The volume per atom, density and maximum zone-centre phonon frequency without LO shift given here for 9 crystals that contain phosphorus are results of PET-OMat-S calculations run in UPET.

| crystal | structure | volume per atom (Å³) | density (g/cm³) | max. phonon at Γ, no LO shift (cm⁻¹) |
|---|---|---|---|---|
| B3AsPN | P3m1 | 10.597 | 3.978 | 937.2 |
| Al3GaP2N2 | Pm | 15.193 | 3.288 | 621.0 |
| BeInP | P4/nmm | 19.078 | 4.491 | 519.5 |
| Ag3PS3 | R3c | 22.096 | 4.839 | 415.0 |
| BiPSe4 | Cm | 35.444 | 4.340 | 373.3 |
| Zr4Sb5P3 | Pm | 22.000 | 6.709 | 328.4 |
| GaIn3P4 | Amm2 | 25.016 | 4.465 | 324.0 |
| In4CdP4S | R3m | 26.436 | 4.571 | 317.7 |
| Ba2AlPSe6 | P4/mmm | 26.031 | 5.144 | 234.2 |

Most crystals with a higher maximum zone-centre phonon frequency without LO shift show a lower density. An exception appears when Ag3PS3 is compared with GaIn3P4. With a maximum zone-centre phonon frequency without LO shift of 415.0 cm⁻¹ against 324.0 cm⁻¹, Ag3PS3 has the higher maximum zone-centre phonon frequency without LO shift, while its density (4.839 g/cm³) is higher than that of GaIn3P4 (4.465 g/cm³). A similar exception appears for BeInP relative to BiPSe4. Its maximum zone-centre phonon frequency without LO shift is higher (519.5 cm⁻¹ against 373.3 cm⁻¹), while its density is higher (4.491 g/cm³ against 4.340 g/cm³). The highest density in the table belongs to Zr4Sb5P3, at 6.709 g/cm³, and the lowest to Al3GaP2N2, at 3.288 g/cm³. With a maximum zone-centre phonon frequency without LO shift of 328.4 cm⁻¹, Zr4Sb5P3 is close to GaIn3P4 at 324.0 cm⁻¹. The density of Zr4Sb5P3, 6.709 g/cm³, differs clearly from the 4.465 g/cm³ of GaIn3P4.